Calculated band gaps of crystals that contain arsenic

For 6 crystals that contain arsenic, the band gaps were calculated with B1WC in VASP 6.6.1 and are given in the table. Before these calculations, the structures were relaxed with HSE06. The mean atomic mass is given by the composition and needs no calculation. Whether all of these crystals can be made is not shown by the calculations. Some exist only on paper.

| crystal | structure | mean atomic mass (u) | band gap (eV) |
|---|---|---|---|
| GaInAsP | Pmm2 | 72.6 | 1.105 |
| GaCdAsS | R3m | 72.3 | 1.353 |
| AlGa3Cd4As4S4 | R3m | 69.6 | 1.548 |
| AlGaCd2As2S2 | Pm | 66.9 | 1.724 |
| Al3GaCd4As4S4 | R3m | 64.3 | 1.903 |
| AlCdAsS | R3m | 61.6 | 2.079 |

The values of band gap span from 2.079 eV for AlCdAsS down to 1.105 eV for GaInAsP. The band gap and the mean atomic mass put the crystals in strictly opposite orders.